Crystals of space group P-6 that contain germanium: calculated elastic constant C13, Young's modulus and lattice parameter c

The table below collects the elastic constant C13, Young's modulus and lattice parameter c of 9 crystals of space group P-6 that contain germanium, all of which were calculated at the SevenNet-0 level with SevenNet 0.13.0.

```
crystal      C13 (GPa)  Young's modulus (GPa)  c (Å)
Ge3Sn3N8          66.8                 124.12  3.282
Hf3Ge3N8          95.7                  95.59  3.269
Ti3V3Si2Ge       132.7                 140.07  3.302
Zr3Co3SiGe2      136.6                 135.00  3.928
Pd6Si2Ge         140.8                  71.56  3.662
Ti3Pt3Si2Ge      143.5                  87.01  3.851
Ti3Co3Si2Ge      145.3                 139.49  3.704
Hf3Co3SiGe2      146.6                 130.30  3.854
Ti3Co3SiGe2      152.2                 134.23  3.774
```

Of the crystals in the table, Zr3Co3SiGe2 has the largest lattice parameter c, at 3.928 Å, while Hf3Ge3N8 has the smallest, at 3.269 Å. Taken together, the entries show the elastic constant C13 growing with the lattice parameter c in most cases, so that a larger lattice parameter c mostly goes with a higher elastic constant C13. One pair that goes against it is Zr3Co3SiGe2 and Ti3Co3Si2Ge. Although Zr3Co3SiGe2 has the larger lattice parameter c, 3.928 Å compared with 3.704 Å, its elastic constant C13 of 136.6 GPa is lower than the 145.3 GPa of Ti3Co3Si2Ge.